## Table of volume per atom, formation energy and maximum atomic spin moment for crystals of space group Pbcn

The table lists the volume per atom, formation energy and maximum atomic spin moment of 13 crystals of space group Pbcn, calculated with PBE+U in VASP 6.6.1. Mean atomic mass is determined by the formula and was not calculated.

\begin{tabular}{lrrrr}
\hline
crystal & volume per atom (Å³) & formation energy (eV/atom) & mean atomic mass (u) & max. spin moment of an atom (μB) \\
\hline
Gd2INCl2 & 28.2 & -2.19 & 87.72 & 6.86 \\
EuPtCl4 & 25.9 & -1.81 & 81.47 & 6.74 \\
Gd2NCl3 & 23.1 & -2.48 & 72.48 & 6.86 \\
GdAgCl4 & 28.2 & -2.07 & 67.82 & 6.85 \\
CoHgF4 & 14.2 & -1.96 & 55.92 & 2.79 \\
Rb2MnO2 & 20.7 & -1.57 & 51.57 & 4.48 \\
InNiF4 & 14.4 & -2.35 & 41.58 & 1.82 \\
MnAgF4 & 14.6 & -2.29 & 39.80 & 3.92 \\
NbVO4 & 11.3 & -2.83 & 34.64 & 1.83 \\
EuB2O4 & 12.8 & -3.09 & 33.94 & 6.74 \\
FeCuF4 & 12.3 & -2.18 & 32.56 & 3.81 \\
NaCoF4 & 13.0 & -2.54 & 26.32 & 3.24 \\
LiMnF4 & 11.1 & -2.94 & 22.98 & 3.86 \\
\hline
\end{tabular}

For the 4 entries that contain chlorine, the mean volume per atom comes to 26.4 Å³. For the rest it is 13.8 Å³. A higher mean atomic mass generally goes with a larger volume per atom. The trend does not hold for NbVO4 against NaCoF4. Although NbVO4 has a higher mean atomic mass, 34.64 u compared with 26.32 u, its volume per atom of 11.3 Å³ is smaller than the 13.0 Å³ of NaCoF4.